### Table of outward shift of the neighbours and maximum shift of a host atom for point defects in crystals that contain selenium

This section reports calculated values of the outward shift of the neighbours and maximum shift of a host atom for 10 point defects in crystals that contain selenium. All calculations were carried out in tblite 0.8.0 at the GFN1-xTB level.

| crystal | crystal structure | defect | mean outward shift of neighbours (Å) | max. shift of a host atom (Å) |
|---|---|---|---|---|
| PtSe2 | CdI2 type | Se-on-Pt antisite, +1.5% biaxial strain in the (0001) plane, cell of 27 atoms | 0.15 | 0.28 |
| Zr2CuSe4 | spinel | Zr vacancy, cell of 27 atoms | 0.02 | 0.26 |
| PtSeS | – | Pt-on-S antisite, sheet, cell of 36 atoms | -0.01 | 0.06 |
| TaWMo2Se8 | Pmm2 | W-on-Mo antisite (site 2 of 2), cell of 24 atoms | -0.03 | 0.04 |
| WMoSe2S2 | P-6m2 | S vacancy, −1.5% biaxial strain in the (0001) plane, cell of 23 atoms | -0.05 | 0.08 |
| W4SeS7 | – | S vacancy (site 2 of 3), sheet, cell of 35 atoms | -0.06 | 0.16 |
| WSe2 | P6_3/mmc | Se vacancy, +0.8% biaxial strain in the (0001) plane, cell of 23 atoms | -0.08 | 0.10 |
| ZrSe2 | CdI2 type | Se-on-Zr antisite, +0.75% biaxial strain in the (0001) plane, cell of 27 atoms | -0.09 | 0.09 |
| Be4TeSe3 | P-43m | Se vacancy, cell of 31 atoms | -0.10 | 0.11 |
| BeSe | zinc blende | Se vacancy, cell of 53 atoms | -0.11 | 0.11 |

Knowledge of the outward shift of the neighbours of a crystal in this table gives little indication of its maximum shift of a host atom. Among the entries, the Se-on-Pt antisite in PtSe2 has the largest outward shift of the neighbours, at 0.15 Å, and the Se vacancy in BeSe has the smallest outward shift of the neighbours, at -0.11 Å.